Each row of the table is one of 11 films that contain aluminium. The columns give the surface energy, ionisation energy, electron affinity and mean nearest-neighbour distance. These are results of PBEsol calculations in GPAW.

| crystal | crystal structure | film | surface energy (J/m²) | ionisation energy (eV) | electron affinity (eV) | mean nearest-neighbour distance (Å) |
|---|---|---|---|---|---|---|
| AlGaSe3(010) | Cm | 5.7 Å | 0.229 | 5.37 | 4.451 | 2.38 |
| AlGa2Sb3(010) | Imm2 | 13.0 Å | 0.544 | 4.66 | 4.135 | 2.64 |
| AlIn2As3(010) | Imm2 | 18.9 Å | 0.572 | 4.97 | 4.226 | 2.52 |
| AlPO4(100) | I-4 | 5.1 Å | 0.615 | 8.46 | 3.046 | 1.59 |
| Al2Ga2InAs5(11-20) | R3m | 8.1 Å | 0.660 | 5.14 | 4.136 | 2.46 |
| Al2InAs3(11-20) | P3m1 | 8.2 Å | 0.668 | 5.25 | 4.165 | 2.47 |
| AlGaInAs3(010) | Imm2 | 6.2 Å | 0.717 | 5.02 | 4.860 | 2.50 |
| Al2AsP(100) | Pmn2_1 | 9.9 Å | 0.894 | 5.53 | 4.736 | 2.37 |
| Al2B3P5(010) | Cm | 5.1 Å | 1.160 | 5.09 | 4.945 | 2.01 |
| YAlO3(11-20) | R-3c | 5.3 Å | 1.340 | 6.39 | 2.332 | 1.92 |
| AlBN2(010) | Pmc2_1 | 10.0 Å | 2.905 | 5.31 | 3.205 | 1.66 |

The mean nearest-neighbour distance ranges from 1.59 Å for AlPO4(100) to 2.64 Å for AlGa2Sb3(010). The mean nearest-neighbour distance and the ionisation energy tend to move in opposite directions. There may be exceptions. Compare AlGaSe3(010) with Al2B3P5(010). AlGaSe3(010) has a mean nearest-neighbour distance of 2.38 Å, Al2B3P5(010) one of 2.01 Å. Still, AlGaSe3(010) has a higher ionisation energy, with 5.37 eV against 5.09 eV.